For 13 crystals that contain antimony, the Poisson's ratio and elastic constant C13 given here were obtained from calculations with PET-OMat-S, performed in UPET 0.3.1.

```
crystal	Poisson's ratio	C13 (GPa)
Cu2AgSb (P-6m2)	0.4426	66.87
ErSbO4 (I-4m2)	0.3422	98.48
InCu2Sb (P-6m2)	0.3342	61.67
Nb8Ni2SiSb (P422)	0.3173	130.69
AlHgSbSe (R3m)	0.2906	25.26
AlSb2P3 (P-3m1)	0.2782	61.15
In3Sb2P (I-4m2)	0.2773	31.96
Cr2BiSb (P-6m2)	0.2721	53.98
Al5Sb2P3 (R3m)	0.2707	36.21
Al2B3Sb5 (R3m)	0.2672	43.24
AlGa4Sb3As2 (R3m)	0.2460	23.27
Ga5Sb4P (R3m)	0.2443	22.43
BSb (wurtzite)	0.1737	32.03
```

A higher elastic constant C13 is, for the most part, accompanied by a higher Poisson's ratio. Al2B3Sb5 and AlHgSbSe do not follow the tendency. The elastic constant C13 is 43.24 GPa for Al2B3Sb5 and 25.26 GPa for AlHgSbSe, so higher for Al2B3Sb5, while the Poisson's ratio of Al2B3Sb5 (0.2672) is lower than that of AlHgSbSe (0.2906). In the comparison of Nb8Ni2SiSb with Cu2AgSb, the expected relation is again not observed: Nb8Ni2SiSb shows the higher elastic constant C13 (130.69 GPa versus 66.87 GPa), and yet its Poisson's ratio of 0.3173 is lower than the value of 0.4426 for Cu2AgSb. The highest Poisson's ratio in the table belongs to Cu2AgSb, with 0.4426. The lowest Poisson's ratio is that of BSb, with 0.1737.